For 10 crystals of space group R3m we ran PET-MAD-S 1.6 calculations in UPET. The table shows the resulting elastic constant C11, density and shear modulus.

```json
[
  {"crystal": "Si4GeSn3C8", "C11 (GPa)": 378.39, "density (g/cm³)": 5.2, "shear modulus (GPa)": 131.85},
  {"crystal": "Y2Sc4InN7", "C11 (GPa)": 354.49, "density (g/cm³)": 5.5, "shear modulus (GPa)": 128.48},
  {"crystal": "HfNb4C2N3", "C11 (GPa)": 420.54, "density (g/cm³)": 9.1, "shear modulus (GPa)": 118.78},
  {"crystal": "Al4P3N", "C11 (GPa)": 158.66, "density (g/cm³)": 2.5, "shear modulus (GPa)": 51.43},
  {"crystal": "In4B3P7", "C11 (GPa)": 122.26, "density (g/cm³)": 4.4, "shear modulus (GPa)": 40.37},
  {"crystal": "Si2GeSn2", "C11 (GPa)": 102.45, "density (g/cm³)": 4.6, "shear modulus (GPa)": 29.87},
  {"crystal": "AlIn3Sb3As", "C11 (GPa)": 82.55, "density (g/cm³)": 5.3, "shear modulus (GPa)": 22.23},
  {"crystal": "Zn3Cd5SeS7", "C11 (GPa)": 91.05, "density (g/cm³)": 4.7, "shear modulus (GPa)": 19.85},
  {"crystal": "MgZnTe2", "C11 (GPa)": 67.14, "density (g/cm³)": 4.6, "shear modulus (GPa)": 17.38},
  {"crystal": "ZnPtAs2", "C11 (GPa)": 94.81, "density (g/cm³)": 7.8, "shear modulus (GPa)": 11.28}
]
```

- On the whole, a higher elastic constant C11 goes with a higher shear modulus in this table. Expect some exceptions.
- The tendency does not hold for ZnPtAs2 and AlIn3Sb3As. The elastic constant C11 of ZnPtAs2 is 94.81 GPa and that of AlIn3Sb3As is 82.55 GPa, but the shear modulus of ZnPtAs2 (11.28 GPa) is lower than that of AlIn3Sb3As (22.23 GPa).
- The highest shear modulus in the table belongs to Si4GeSn3C8 (131.85 GPa). The lowest shear modulus belongs to ZnPtAs2 (11.28 GPa).
- The mean shear modulus is 99.56 GPa for the 3 crystals that contain nitrogen and 38.98 GPa for all others.